Calculations with PBEsol in VASP 6.6.1 give the Fermi velocity and degree of spin polarisation near the Fermi level of 12 crystals that contain silver. The table collects the results.

| crystal | mean Fermi velocity (×10⁵ m/s) | degree of spin polarisation (%) |
|---|---|---|
| CrAgO2 (R-3m) | 1.71 | 85.08 |
| CoAg (P4/nmm) | 3.84 | 57.75 |
| CoCuAgBi (P3m1) | 2.51 | 36.16 |
| NiAg (P-3m1) | 2.60 | 66.61 |
| CoCu2Ag (Pmm2) | 2.94 | 61.38 |
| CoCu2Ag (P-6m2) | 4.30 | 51.88 |
| CoCuAg2 (Pmm2) | 2.71 | 67.93 |
| Co3Ag (Pmmm) | 2.70 | 72.36 |
| NiCu2Ag (P-3m1) | 5.39 | 15.12 |
| MnGaAgPt (F-43m) | 6.42 | 24.44 |
| NiAg2Rh (P4/mmm) | 2.69 | 49.87 |
| CoCuAg (Imm2) | 2.25 | 75.96 |

The Fermi velocity and the degree of spin polarisation near the Fermi level tend to move in opposite directions. Where the Fermi velocity is higher, the degree of spin polarisation near the Fermi level is mostly lower. Compare CoCu2Ag (Pmm2) and CoCuAgBi. The Fermi velocity of CoCu2Ag (Pmm2) is higher, at 2.94 ×10⁵ m/s against 2.51 ×10⁵ m/s. Yet its degree of spin polarisation near the Fermi level is higher: 61.38 % against 36.16 %.

The same holds for CoAg and NiAg2Rh. The Fermi velocity of CoAg is 3.84 ×10⁵ m/s, and that of NiAg2Rh is 2.69 ×10⁵ m/s. Thus CoAg has the higher Fermi velocity. Its degree of spin polarisation near the Fermi level of 57.75 % is nevertheless higher than the 49.87 % of NiAg2Rh. Among these crystals, the Fermi velocity of MnGaAgPt is highest, namely 6.42 ×10⁵ m/s. That of CrAgO2 is lowest, namely 1.71 ×10⁵ m/s.